## Data on crystals of space group I4/mmm: elastic constant C11 and volume per atom

Each of the 10 crystals of space group I4/mmm below appears with its elastic constant C11 and volume per atom, computed with PET-MAD-S 1.6 in UPET.

```
crystal  C11 (GPa)  volume per atom (Å³)
V2Se5           76                 34.04
Pb4P            60                 28.93
Ag5Cl4F         51                 21.47
Nb7V           137                 17.66
Pt4Ru          342                 14.94
Cd2PbF6        125                 14.31
Lu2InN3        349                 12.95
Sc2AlN3        444                 10.40
Ti3VC4         523                  9.94
Ti2MoN3        427                  9.69
```

The elastic constant C11 ranges from 51 GPa for Ag5Cl4F to 523 GPa for Ti3VC4. On the whole, the elastic constant C11 runs against the volume per atom, with a larger volume per atom usually accompanied by a lower elastic constant C11. One case against the tendency: V2Se5, with a larger volume per atom than Ag5Cl4F (34.04 Å³ against 21.47 Å³), has an elastic constant C11 of 76 GPa, which is higher than the 51 GPa of Ag5Cl4F.